# Arsenic-doped crystals and their calculated change in volume per atom, density of states near the Fermi level and distance to the site's neighbours

Calculated values of the change in volume per atom, density of states near the Fermi level and distance to the site's neighbours are reported for 6 arsenic-doped crystals. All calculations were performed with CP2K 2026.2 at the PBEsol level.

| crystal | crystal structure | defect | change in volume (%) | DOS within 0.4 eV of the Fermi level (states/eV per atom) | mean distance to neighbours (Å) |
|---|---|---|---|---|---|
| Si2Ge3Sn | P3m1 | As-doped, cell of 24 atoms | 0.4 | 0.16 | 2.511 |
| Si5C | P-6m2 | As-doped, cell of 36 atoms | 0.7 | 0.18 | 2.367 |
| Ge | Ia-3 | As-doped, cell of 32 atoms | 0.4 | 0.30 | 2.558 |
| SiGe2Sn | P3m1 | As-doped, cell of 36 atoms | 0.2 | 0.17 | 2.635 |
| LaSn3 | Cu3Au type | As-doped, cell of 32 atoms | −0.9 | 0.54 | 3.354 |
| Hf2Ge | I4/mcm | As-doped, cell of 24 atoms | −0.3 | 0.39 | 2.789 |

With 0.54 states/eV per atom, the density of states near the Fermi level of As-doped LaSn3 is the highest in the set. The lowest density of states near the Fermi level, 0.16 states/eV per atom, is calculated for As-doped Si2Ge3Sn. In most cases, the distance to the site's neighbours is larger where the density of states near the Fermi level is higher. One counterexample is found in As-doped Si5C, whose density of states near the Fermi level is higher than that of As-doped Si2Ge3Sn (0.18 states/eV per atom against 0.16 states/eV per atom) while its distance to the site's neighbours is smaller (2.367 Å against 2.511 Å).